For 14 crystals of space group P3m1, we calculated the formation energy, density and volume per atom with PET-OMat-S in UPET, and the results are collected below. The mean atomic mass is not a calculated result. It follows directly from the chemical formula.

| crystal | mean atomic mass (u) | formation energy (eV/atom) | density (g/cm³) | volume per atom (Å³) |
|---|---|---|---|---|
| MgTiN2 | 25.0 | -1.2287 | 3.742 | 11.115 |
| Ga2InBN4 | 40.1 | -0.1646 | 5.881 | 11.333 |
| NbSi5Ge3C3 | 40.6 | 0.1716 | 4.497 | 14.992 |
| MoGeC2 | 48.2 | 0.5077 | 6.359 | 12.573 |
| NbMoSiC | 57.2 | -0.2185 | 7.164 | 13.267 |
| Mn5Co9 | 57.5 | 0.0330 | 9.110 | 10.482 |
| Zn7CdTe2S6 | 63.6 | -0.6536 | 4.560 | 23.161 |
| InBAs2 | 68.9 | 0.2642 | 5.450 | 20.983 |
| Mg2Cd4Se3S3 | 69.3 | -0.8589 | 4.266 | 26.969 |
| Co2NiAg | 71.1 | 0.2596 | 9.295 | 12.703 |
| Ge15Sn | 75.5 | 0.0206 | 5.067 | 24.745 |
| Ta3Ga2Mo3C4 | 84.8 | -0.3930 | 10.906 | 12.919 |
| AlIn2SbAs2 | 88.0 | -0.2068 | 4.934 | 29.629 |
| Cd8Te3SeS4 | 93.1 | -0.5377 | 5.108 | 30.257 |

Of all the entries, Cd8Te3SeS4 comes out with the largest volume per atom (30.257 Å³) and Mn5Co9 with the smallest volume per atom (10.482 Å³). A higher mean atomic mass tends to go with a larger volume per atom, although not in every case. Comparing Ta3Ga2Mo3C4 and Zn7CdTe2S6 shows an exception. The mean atomic mass is higher for Ta3Ga2Mo3C4 (84.8 u) than for Zn7CdTe2S6 (63.6 u). The volume per atom, however, is smaller for Ta3Ga2Mo3C4 (12.919 Å³) than for Zn7CdTe2S6 (23.161 Å³). The same happens with Mn5Co9 and NbSi5Ge3C3: Mn5Co9 has the higher mean atomic mass (57.5 u vs 40.6 u), while its volume per atom (10.482 Å³) is smaller than that of NbSi5Ge3C3 (14.992 Å³). Of the crystals in the table, 3 contain cadmium. Their mean volume per atom is 26.796 Å³, while that of the others is 15.886 Å³.